Calculated with PBEsol in VASP: volume per atom and minimum optical phonon frequency of 12 crystals that contain chlorine. Mean atomic masses come from the formulas, not from the calculations.

```
crystal     structure  volume per atom (Å³)  min. optical phonon at Γ (cm⁻¹)  mean atomic mass (u)
TlCl             Cmcm                  29.0                            21.70                119.91
CsPbIBrCl        Pmmm                  41.5                           −35.44                116.47
YBi2ClO4       P4/mmm                  16.3                            56.73                 75.79
BaCl2           P-62m                  28.5                            43.65                 69.41
Cs2ScAgCl6     P4/mmm                  28.3                            35.67                 63.13
CsKCl2           Cmcm                  34.6                            28.19                 60.73
Cu2BrCl        Pmc2_1                  20.1                            18.83                 60.61
Sr3NCl3         Pm-3m                  26.0                          −119.52                 54.75
SrClF          P4/nmm                  19.3                           104.84                 47.36
Mg2NCl           R-3m                  13.8                            91.58                 24.52
KClO3            Pnma                  17.3                            34.41                 24.51
TiBN2Cl         I-4m2                  11.8                           167.99                 24.43
```

Sorting by minimum optical phonon frequency brings out an inverse trend. A higher minimum optical phonon frequency generally means a smaller volume per atom. Against the trend, CsKCl2 has a higher minimum optical phonon frequency than Sr3NCl3, 28.19 cm⁻¹ against −119.52 cm⁻¹, and a volume per atom that is larger, 34.6 Å³ against 26.0 Å³. The minimum optical phonon frequency ranges from −119.52 cm⁻¹ for Sr3NCl3 to 167.99 cm⁻¹ for TiBN2Cl.

Negative entries in the table are imaginary phonon frequencies. A structure with such a mode is not stable in this form.